We calculated the formation energy, density and mean nearest-neighbour distance of 9 crystals that contain nitrogen with r2SCAN, using VASP 6.6.1. The results are collected in the table.

```
crystal	formation energy (eV/atom)	density (g/cm³)	mean nearest-neighbour distance (Å)
TaMoN2 (P6_3/mmc)	-0.790	12.17	2.183
Al4P3N (Amm2)	-0.742	2.54	2.144
GaIn4As3N8 (P3m1)	0.263	6.13	2.041
Li6NCl3 (P-3m1)	-1.459	1.92	2.255
Li4HN (I4_1/a)	-0.496	1.24	1.934
Zr3TiN4 (Imma)	-1.944	6.80	2.214
Zr8Te3SeN8 (Imm2)	-1.746	6.59	2.336
Hf5C4N (R-3m)	-1.388	12.91	2.279
ZrW4N5 (I4/m)	-0.377	13.81	2.107
```

In most cases, the crystals with the higher formation energy showed the smaller mean nearest-neighbour distance. Hf5C4N and Zr3TiN4 went against the tendency. The formation energy was higher for Hf5C4N (-1.388 eV/atom) than for Zr3TiN4 (-1.944 eV/atom), while the mean nearest-neighbour distance of Hf5C4N (2.279 Å) was larger than that of Zr3TiN4 (2.214 Å).